This entry collects effective electron mass and mean nearest-neighbour distance for 13 single layers that contain selenium. None of the values is measured: I calculated all of them in VASP with PBE.

| crystal | electron mass (mₑ) | mean nearest-neighbour distance (Å) |
|---|---|---|
| Bi2Te2Se | 0.10 | 3.045 |
| Bi2Sb4Te3Se6 | 0.10 | 2.893 |
| Sb2Te2Se | 0.10 | 2.975 |
| Bi4Te3Se3 | 0.10 | 2.981 |
| GeSb2Te3Se | 0.10 | 2.955 |
| Ge2TeSe | 0.12 | 2.612 |
| PbSe | 0.13 | 2.828 |
| BiSbSeS2 | 0.15 | 2.774 |
| Ga6Se5S | 0.17 | 2.448 |
| In6Se5S | 0.19 | 2.649 |
| PtSe2 | 0.29 | 2.528 |
| ZrSe2 | 0.37 | 2.706 |
| MoSe2 | 0.53 | 2.543 |

A larger mean nearest-neighbour distance mostly goes with a smaller effective electron mass in this table. Compare ZrSe2 and Ga6Se5S. Although the mean nearest-neighbour distance of ZrSe2 (2.706 Å) is larger than that of Ga6Se5S (2.448 Å), the effective electron mass of ZrSe2 (0.37 mₑ) is larger than that of Ga6Se5S (0.17 mₑ).

Likewise, BiSbSeS2 runs against the tendency when set beside Ge2TeSe: its mean nearest-neighbour distance is larger (2.774 Å against 2.612 Å), while its effective electron mass is larger (0.15 mₑ against 0.12 mₑ). Averaged over the 6 crystals that contain tellurium, the effective electron mass comes to 0.10 mₑ, against 0.26 mₑ for the rest.